Calculated minimum direct gaps of crystals of three elements

We report the minimum direct gaps of 9 crystals of three elements, calculated at the PBEsol+D3 level with PySCF. The crystal structures had previously been relaxed with PBE. The mean atomic mass requires no calculation, as it is fixed by the chemical formula.

| crystal | minimum direct gap (eV) | mean atomic mass (u) |
|---|---|---|
| Al6SbAs5 (P3m1) | 0.565 | 55 |
| ZnPbCl6 (R-3) | 0.666 | 61 |
| AlCuTe2 (I-42d) | 0.959 | 86 |
| ZnGeCl6 (R-3) | 1.296 | 44 |
| LiInSe2 (Pna2_1) | 1.489 | 70 |
| ZnSnCl6 (R-3) | 1.551 | 50 |
| Al3As2P (P3m1) | 1.854 | 44 |
| ZnSiCl6 (R-3) | 2.075 | 38 |
| SiGeO4 (Cmmm) | 2.490 | 27 |

A larger minimum direct gap is, for the most part, accompanied by a lower mean atomic mass. Comparing AlCuTe2 with Al6SbAs5 illustrates a departure from the trend. With a minimum direct gap of 0.959 eV against 0.565 eV, AlCuTe2 might be expected to follow the pattern, yet its mean atomic mass of 86 u is higher than the 55 u found for Al6SbAs5.